## Table of distance to the site's neighbours, change in volume per atom and substitution energy for carbon-doped crystals

Using VASP 6.6.1 with PBE, we calculated the distance to the site's neighbours, change in volume per atom and substitution energy for 12 carbon-doped crystals. The table shows what came out.

```
crystal   crystal structure                     defect  mean distance to neighbours (Å)  change in volume (%)  substitution energy (eV)
Ge                  diamond  C-doped, cell of 32 atoms                             2.11                  -3.9                     2.214
MgSnN2                P-6m2  C-doped, cell of 32 atoms                             2.23                   1.2                     3.662
AlBN2                   R3m  C-doped, cell of 32 atoms                             1.80                   0.7                     3.355
YSc2N3                P-3m1  C-doped, cell of 36 atoms                             2.32                   0.6                     3.641
GaAlN2                  R3m  C-doped, cell of 28 atoms                             1.96                   1.0                     3.806
YSc5N6                 P2/m  C-doped, cell of 24 atoms                             2.31                   1.0                     3.655
Ga2PN                 P-4m2  C-doped, cell of 32 atoms                             2.03                   0.1                     1.845
BaAl5O9            P6_3/mmc  C-doped, cell of 30 atoms                             1.97                   1.7                     7.776
HfN               rock salt  C-doped, cell of 32 atoms                             2.25                   0.5                     0.984
ZrHfNbN3               Imm2  C-doped, cell of 30 atoms                             2.25                   0.4                     1.222
YSc2InN4              I-4m2  C-doped, cell of 32 atoms                             2.35                   0.7                     3.550
Ge3N4                P6_3/m  C-doped, cell of 28 atoms                             1.91                   1.1                     2.458
```

The change in volume per atom spans from -3.9 % for C-doped Ge to 1.7 % for C-doped BaAl5O9. On the whole, the substitution energy goes up with the change in volume per atom: where the change in volume per atom is larger, the substitution energy tends to be higher too. The tendency does not hold everywhere. Compare C-doped HfN and C-doped Ge: the change in volume per atom is 0.5 % for C-doped HfN and -3.9 % for C-doped Ge, while the substitution energy is 0.984 eV for C-doped HfN and 2.214 eV for C-doped Ge, so the substitution energy of C-doped HfN is lower. A similar exception appears for C-doped Ge3N4 and C-doped YSc2N3. Here the change in volume per atom of C-doped Ge3N4 is larger, 1.1 % against 0.6 % for C-doped YSc2N3, but the substitution energy of C-doped Ge3N4 is lower: 2.458 eV compared with 3.641 eV. Each defect is neutral, and its energy is computed for atoms exchanged with the pure elements.